For 17 crystals that contain tungsten, we calculated mean nearest-neighbour distance, formation energy and density of states near the Fermi level with LDA as implemented in VASP, and the results are collected below. The formula alone gives the mean atomic mass, so that column does not depend on the calculations.

\begin{tabular}{lrrrrr}
\hline
crystal & structure & mean nearest-neighbour distance (Å) & formation energy (eV/atom) & DOS within 0.2 eV of the Fermi level (states/eV per atom) & mean atomic mass (u) \\
\hline
NbWCN & Pmn2\_1 & 2.1735 & -0.820 & 0.134 & 75.69 \\
HfWSi4 & F222 & 2.5288 & -0.456 & 0.288 & 79.11 \\
TiWSi4 & C2/m & 2.6060 & -0.484 & 0.317 & 57.34 \\
TaW5 & P2/m & 2.7094 & -0.064 & 0.378 & 183.36 \\
WMoN2 & Pnnm & 2.1550 & -0.748 & 0.416 & 76.95 \\
HfTiWN3 & P3m1 & 2.1422 & -1.546 & 0.437 & 75.37 \\
MgPt2W & P4/mmm & 2.7467 & -0.539 & 0.502 & 149.58 \\
W2Ge3 & I4/mmm & 2.6579 & 0.131 & 0.503 & 117.11 \\
W2Mo & Cmme & 2.7049 & -0.001 & 0.537 & 154.54 \\
Nb5WMo4 & P4/mmm & 2.7514 & -0.120 & 0.630 & 103.22 \\
VWC & I-4m2 & 1.9959 & -0.214 & 0.651 & 82.26 \\
TaCuWMo3 & R3m & 2.6482 & 0.187 & 0.709 & 119.36 \\
IrRuWMo & Pmmm & 2.7249 & -0.152 & 0.755 & 143.27 \\
CoCuW & P3\_112 & 2.4919 & 0.173 & 0.934 & 102.11 \\
HfV2W3 & Cmmm & 2.5905 & 0.017 & 0.940 & 138.65 \\
IrWS & Pmn2\_1 & 2.3322 & 0.054 & 0.977 & 136.04 \\
Co2AgW & P4/mmm & 2.5450 & 0.378 & 1.302 & 102.39 \\
\hline
\end{tabular}

Of all entries, Co2AgW has the highest density of states near the Fermi level, at 1.302 states/eV per atom, and NbWCN the lowest, at 0.134 states/eV per atom. There is a clear tendency in the table for a higher formation energy to come with a higher density of states near the Fermi level.

The tendency does not hold for W2Ge3 and IrRuWMo. The formation energy is 0.131 eV/atom for W2Ge3 and −0.152 eV/atom for IrRuWMo, while the density of states near the Fermi level is 0.503 states/eV per atom and 0.755 states/eV per atom respectively, so the density of states near the Fermi level of W2Ge3 is lower. Among the crystals that contain nitrogen, 3 in number, the mean density of states near the Fermi level is 0.329 states/eV per atom. For the other crystals it is 0.673 states/eV per atom.